Lattice parameter a, maximum zone-centre phonon frequency without LO shift and minimum optical phonon frequency of crystals of space group I4/mmm that contain oxygen

For 9 crystals of space group I4/mmm that contain oxygen I computed the lattice parameter a, maximum zone-centre phonon frequency without LO shift and minimum optical phonon frequency with SevenNet-l3i5+D3(BJ) in SevenNet 0.13.0, and the results are collected in the table below.

| crystal | a (Å) | max. phonon at Γ, no LO shift (cm⁻¹) | min. optical phonon at Γ (cm⁻¹) |
|---|---|---|---|
| Sr4Sb2O | 4.948 | 307 | -44 |
| La2TeO2 | 4.100 | 412 | 76 |
| Na2La2Zr3O10 | 4.065 | 797 | -135 |
| Gd2TeO2 | 3.942 | 486 | 64 |
| Li2MgTa2O7 | 3.918 | 815 | -239 |
| Y2TeO2 | 3.916 | 493 | 65 |
| Li2MgSb2O7 | 3.903 | 836 | -196 |
| Zr4HfO10 | 3.611 | 674 | 68 |
| Na2La2Si3O10 | 3.521 | 1069 | 76 |

Sorting by minimum optical phonon frequency tells little about the lattice parameter a here, as the two do not appear to be related. The 3 crystals that contain tellurium have a mean minimum optical phonon frequency of 68 cm⁻¹, against -78 cm⁻¹ for the rest.

As for the phonon table, the negative frequencies are imaginary ones written with a minus sign. Their presence means this form of the structure is not stable.